### Crystals that contain aluminium compared by estimated Vickers hardness, minimum optical phonon frequency and formation energy

This entry covers 13 crystals that contain aluminium. Their estimated Vickers hardness, minimum optical phonon frequency and formation energy were calculated with PBEsol, using the unnamed plane-wave code. Unlike the other columns, the mean atomic mass follows directly from the formula.

```
crystal	estimated Vickers hardness (GPa)	min. optical phonon at Γ (cm⁻¹)	mean atomic mass (u)	formation energy (eV/atom)
Al4AsP3 (Cm)	6.7	86.5	34.47	-0.5389
Al5InP6 (P3m1)	6.2	46.4	36.30	-0.4993
Al6SbP5 (P3m1)	6.1	41.4	36.54	-0.4529
Al3As2P (Cmc2_1)	6.0	74.2	43.63	-0.4798
AlGa2AsP2 (Imm2)	7.2	93.4	50.55	-0.4200
AlGaIn4P6 (P3m1)	5.3	36.1	61.82	-0.2707
Al3Sb2As (Imm2)	4.8	62.9	66.56	-0.2096
Al4Sb3As (Amm2)	4.7	47.4	68.52	-0.1750
AlIn5As2P4 (Cm)	4.9	49.6	72.90	-0.2520
AlIn4As2P3 (R3m)	4.8	33.3	72.90	-0.2425
Al2In2SbAs3 (Pm)	4.6	48.6	78.77	-0.2212
GaAlSb2 (I-42d)	4.6	55.5	85.06	-0.1189
Al3Ga2InSb6 (P3m1)	4.0	26.3	88.81	-0.0905
```

Crystals with a higher formation energy mostly have a lower estimated Vickers hardness. The tendency has exceptions. AlGa2AsP2 and Al5InP6 do not fit the tendency. The formation energy is -0.4200 eV/atom for AlGa2AsP2 and -0.4993 eV/atom for Al5InP6. The estimated Vickers hardness is 7.2 GPa for AlGa2AsP2 and 6.2 GPa for Al5InP6, so the estimated Vickers hardness of AlGa2AsP2 is higher. The highest estimated Vickers hardness here is 7.2 GPa, for AlGa2AsP2. The lowest is 4.0 GPa, for Al3Ga2InSb6. The mean estimated Vickers hardness is 5.9 GPa for the 8 crystals that contain phosphorus. It is 4.5 GPa for the remaining ones.